## Work function and density of states near the Fermi level for a set of sheets that contain tantalum

I calculated work function and density of states near the Fermi level for 10 sheets that contain tantalum with PBE, using GPAW. The results are collected in the table below. All structures used here had first been relaxed with PBE+D3(BJ).

```
crystal	form	work function (eV)	DOS within 0.2 eV of the Fermi level (states/eV per atom)
TaNbPdS6	2 layers	5.6	0.161
TaNbPdSe6	single layer	5.2	0.173
TaSn2SeS5	2 layers	5.7	0.197
Hf3TaSe7S	single layer	5.0	0.328
ZrTaS4	single layer	5.3	0.358
TaSnSeS3	2 layers	5.4	0.389
TaSnSe4	single layer	5.3	0.419
TaS2	3 layers	5.1	0.482
TaWSe4	single layer	5.3	0.561
TaNbS4	2 layers	6.1	0.736
```

The largest value of density of states near the Fermi level in this set, 0.736 states/eV per atom, is that of TaNbS4. The smallest, 0.161 states/eV per atom, is that of TaNbPdS6. Within this set, the density of states near the Fermi level does not follow the work function in any recognizable manner.